The table below lists the lattice parameter c, mean nearest-neighbour distance and minimum direct gap of 13 crystals of space group R3 that contain oxygen, calculated with AM05 in VASP 6.6.1.

```
crystal    c (Å)  mean nearest-neighbour distance (Å)  minimum direct gap (eV)
ScAlGa2O6  13.61                                 1.93                      3.8
AlGa2InO6  13.65                                 1.94                      2.9
LaAlGa2O6  13.78                                 1.97                      3.3
NaNb2AgO6  13.80                                 1.99                      2.1
HfZn2GeO6  13.83                                 1.95                      3.0
NaLiNb2O6  13.84                                 1.95                      3.2
NaNb2CuO6  13.97                                 1.95                      0.9
Sc2AlInO6  14.00                                 1.98                      3.9
Li2HfMoO6  14.30                                 1.94                      3.2
YAlIn2O6   14.38                                 2.01                      2.5
NaNb2HO6   14.41                                 1.77                      2.9
Li7TaO6    14.60                                 1.93                      4.7
TiCd2GeO6  14.90                                 1.97                      2.5
```

Of the crystals in the table, TiCd2GeO6 has the largest lattice parameter c, at 14.90 Å, and ScAlGa2O6 has the smallest, at 13.61 Å. The lattice parameter c and the minimum direct gap show no clear relation in this table. A near match in lattice parameter c (13.97 Å for NaNb2CuO6, 14.00 Å for Sc2AlInO6) does not carry over to the minimum direct gap, which is 0.9 eV for NaNb2CuO6 and 3.9 eV for Sc2AlInO6. Separating out the 3 crystals that contain gallium gives a mean lattice parameter c of 13.68 Å for that group and 14.20 Å for the remainder.